### Films that contain arsenic: surface energy and electron affinity

The table lists the surface energy and electron affinity of 12 films that contain arsenic, which we calculate with PBEsol in the unnamed code.

```
crystal	crystal structure	film	surface energy (J/m²)	electron affinity (eV)
CoAs2O6(10-11)	P-31m	9.1 Å	0.898	5.71
In4As2PN(11-20)	R3m	10.2 Å	0.387	4.60
Al2InAsN2(11-20)	P3m1	7.0 Å	0.675	4.56
ZnSnSbAs(11-20)	R3m	8.5 Å	0.539	4.45
Ga3InSb2AsP(010)	Cm	10.5 Å	0.540	4.14
AlGa4As5(11-20)	R3m	8.0 Å	0.706	4.12
AlGa2BAs4(11-20)	P3m1	3.8 Å	0.456	3.97
Ga2BSbAs2(11-20)	P3m1	3.9 Å	0.610	3.91
Ga2In3As2P3(11-20)	R3m	4.1 Å	0.523	3.70
AlIn4As2P3(11-20)	R3m	4.2 Å	0.521	3.67
SrCuAs(11-20)	P6_3/mmc	6.3 Å	1.037	3.62
KHgAs(11-20)	P6_3/mmc	4.5 Å	0.386	1.68
```

CoAs2O6(10-11) has the largest electron affinity in the table (5.71 eV), and KHgAs(11-20) has the smallest electron affinity (1.68 eV). No consistent trend links the surface energy to the electron affinity among the crystals listed. Close agreement in surface energy, 0.387 J/m² for In4As2PN(11-20) and 0.386 J/m² for KHgAs(11-20), comes with a clear difference in electron affinity, 4.60 eV and 1.68 eV.